**Computed density of states near the Fermi level, mean nearest-neighbour distance, maximum atomic spin moment and work function for films that contain samarium**

Here I report calculated density of states near the Fermi level, mean nearest-neighbour distance, maximum atomic spin moment and work function for 8 films that contain samarium. All values come from PBEsol calculations carried out in VASP.

```json
[
  {"crystal": "SmS(001)", "crystal structure": "rock salt", "film": "5.7 Å", "DOS within 0.2 eV of the Fermi level (states/eV per atom)": 4.281, "mean nearest-neighbour distance (Å)": 2.82, "max. spin moment of an atom (μB)": 5.5, "work function (eV)": 2.5},
  {"crystal": "LaSm(0001)", "crystal structure": "–", "film": "12 Å, Sm at the surface", "DOS within 0.2 eV of the Fermi level (states/eV per atom)": 4.995, "mean nearest-neighbour distance (Å)": 3.64, "max. spin moment of an atom (μB)": 5.8, "work function (eV)": 3.0},
  {"crystal": "SmCd(110)", "crystal structure": "CsCl type", "film": "5.4 Å", "DOS within 0.2 eV of the Fermi level (states/eV per atom)": 5.294, "mean nearest-neighbour distance (Å)": 3.19, "max. spin moment of an atom (μB)": 5.6, "work function (eV)": 3.0},
  {"crystal": "Sm2TeO2(101)", "crystal structure": "I4/mmm", "film": "7.5 Å", "DOS within 0.2 eV of the Fermi level (states/eV per atom)": 2.811, "mean nearest-neighbour distance (Å)": 2.40, "max. spin moment of an atom (μB)": 5.1, "work function (eV)": 3.2},
  {"crystal": "SmRuSi(100)", "crystal structure": "P4/nmm", "film": "4.2 Å", "DOS within 0.2 eV of the Fermi level (states/eV per atom)": 3.761, "mean nearest-neighbour distance (Å)": 2.50, "max. spin moment of an atom (μB)": 5.5, "work function (eV)": 3.4},
  {"crystal": "RbSmS2(11-20)", "crystal structure": "R-3m", "film": "6.2 Å", "DOS within 0.2 eV of the Fermi level (states/eV per atom)": 1.856, "mean nearest-neighbour distance (Å)": 2.83, "max. spin moment of an atom (μB)": 5.3, "work function (eV)": 3.7},
  {"crystal": "Sm2SbO2(101)", "crystal structure": "I4/mmm", "film": "3.7 Å", "DOS within 0.2 eV of the Fermi level (states/eV per atom)": 3.377, "mean nearest-neighbour distance (Å)": 2.38, "max. spin moment of an atom (μB)": 5.1, "work function (eV)": 3.8},
  {"crystal": "RbSmTe2(11-20)", "crystal structure": "R-3m", "film": "4.6 Å", "DOS within 0.2 eV of the Fermi level (states/eV per atom)": 2.109, "mean nearest-neighbour distance (Å)": 3.16, "max. spin moment of an atom (μB)": 5.3, "work function (eV)": 4.6}
]
```

- In terms of mean nearest-neighbour distance, LaSm(0001) (3.64 Å) and Sm2SbO2(101) (2.38 Å) mark the two ends of the set.
- A larger mean nearest-neighbour distance mostly goes along with a larger maximum atomic spin moment in this set.
- An exception is found for RbSmS2(11-20) and SmRuSi(100): the mean nearest-neighbour distance of RbSmS2(11-20) is larger (2.83 Å against 2.50 Å), yet its maximum atomic spin moment is smaller (5.3 μB against 5.5 μB).